### Table of transverse speed of sound, Young's modulus and elastic constant C13 for crystals of space group P4/mmm that contain platinum

Here are 8 crystals of space group P4/mmm that contain platinum. The transverse speed of sound, Young's modulus and elastic constant C13 in each row come from PET-OMat-S calculations run in UPET.

| crystal | transverse speed of sound (km/s) | Young's modulus (GPa) | C13 (GPa) |
|---|---|---|---|
| Al5Co4Pt | 3.43 | 232 | 148.1 |
| Fe4Ni3Pt | 2.90 | 223 | 139.0 |
| Pt2WMo | 2.77 | 354 | 195.4 |
| MnFe2PdPt2 | 2.33 | 183 | 136.7 |
| Mn5Ni2Pt3 | 2.29 | 161 | 136.5 |
| MnCoPt6 | 2.04 | 200 | 168.1 |
| LuGa2Pt | 1.74 | 95 | 68.9 |
| Al6CoAg4Pt | 1.64 | 57 | 94.2 |

The elastic constant C13 ranges from 68.9 GPa for LuGa2Pt up to 195.4 GPa for Pt2WMo. Crystals with a higher elastic constant C13 mostly have a higher Young's modulus too. Al5Co4Pt and MnCoPt6 are one counterexample. The elastic constant C13 of MnCoPt6 (168.1 GPa) is higher than that of Al5Co4Pt (148.1 GPa), but the Young's modulus of MnCoPt6 (200 GPa) is lower than that of Al5Co4Pt (232 GPa).